Point defects in crystals that contain nitrogen, maximum gap near the Fermi level, maximum atomic spin moment and distance to the site's neighbours

This entry collects 9 point defects in crystals that contain nitrogen. For each one I list the maximum gap near the Fermi level, maximum atomic spin moment and distance to the site's neighbours, calculated in the unnamed code at the PBEsol level.

| crystal | crystal structure | defect | max. gap near the Fermi level (eV) | max. spin moment of an atom (μB) | mean distance to neighbours (Å) |
|---|---|---|---|---|---|
| Li2PNO2 | Cmc2_1 | Si-doped, cell of 36 atoms | 5.5 | 0.20 | 1.678 |
| Si3N4 | I-43d | 4.17% Al | 3.9 | 0.05 | 1.855 |
| Ge3N4 | I-43d | 6.25% C | 0.7 | 0.40 | 1.902 |
| GaN | wurtzite | Cu-doped, cell of 36 atoms | 1.3 | 0.66 | 1.974 |
| Al3GaIn2N6 | Cm | C-doped, cell of 36 atoms | 1.3 | 0.30 | 2.025 |
| SiN2 | Pa-3 | W-doped, cell of 48 atoms | 2.3 | 1.00 | 2.034 |
| AlN | wurtzite | Cd-doped, cell of 72 atoms | 3.6 | 0.14 | 2.154 |
| Nb2Ag2N3F3 | C2 | 12.5% Co | 0.5 | 1.83 | 2.179 |
| Hf3N4 | I-43d | 16.7% Mn | 0.5 | 2.39 | 2.291 |

- As a rough rule, a larger maximum gap near the Fermi level comes with a smaller distance to the site's neighbours in these crystals.
- One exception is Cd-doped AlN: its maximum gap near the Fermi level is larger than that of Ge3N4 with 6.25% C (3.6 eV against 0.7 eV), yet its distance to the site's neighbours is larger (2.154 Å against 1.902 Å).
- The distance to the site's neighbours of Hf3N4 with 16.7% Mn, 2.291 Å, is the largest distance to the site's neighbours here, while that of Si-doped Li2PNO2, 1.678 Å, is the smallest distance to the site's neighbours.